The table lists density of states near the Fermi level and defect formation energy for 10 point defects in crystals that contain zinc, calculated with PBEsol in VASP 6.6.1.

| crystal | crystal structure | defect | DOS within 0.4 eV of the Fermi level (states/eV per atom) | defect formation energy (eV) |
|---|---|---|---|---|
| Sr3Zn4Sb4 | Immm | Sb vacancy (6-fold site), cell of 32 atoms | 0.3 | -0.215 |
| ZnSiSbAs | R3m | Si-on-As antisite, cell of 28 atoms | 0.1 | 1.283 |
| Mn2ZnTe3 | P-3m1 | Zn-on-Te antisite (next to 6 Mn), cell of 24 atoms | 0.6 | 1.536 |
| MnZn | CsCl type | Zn-on-Mn antisite, cell of 32 atoms | 0.6 | -0.203 |
| SrZn13 | Fm-3c | Sr interstitial, cell of 29 atoms | 0.2 | 7.210 |
| CaZnNiP2 | I-4m2 | P vacancy, cell of 24 atoms | 0.4 | 0.217 |
| Ti2ZnSn | Pmmm | Zn vacancy, cell of 31 atoms | 0.8 | 2.070 |
| ZnAgPt2 | Pmmm | Zn vacancy, +1% biaxial strain in the (100) plane, cell of 31 atoms | 0.5 | 2.654 |
| ZnCu | R-3m | Zn-on-Cu antisite, cell of 32 atoms | 0.3 | 0.158 |
| Mg2ZnHgO4 | P4/mmm | O vacancy (next to 2 Hg and 4 Mg), cell of 31 atoms | 0.0 | 1.331 |

In this table the density of states near the Fermi level and the defect formation energy show no clear relation. Defect formation energy ranges from -0.215 eV for the Sb vacancy in Sr3Zn4Sb4 to 7.210 eV for the Sr interstitial in SrZn13.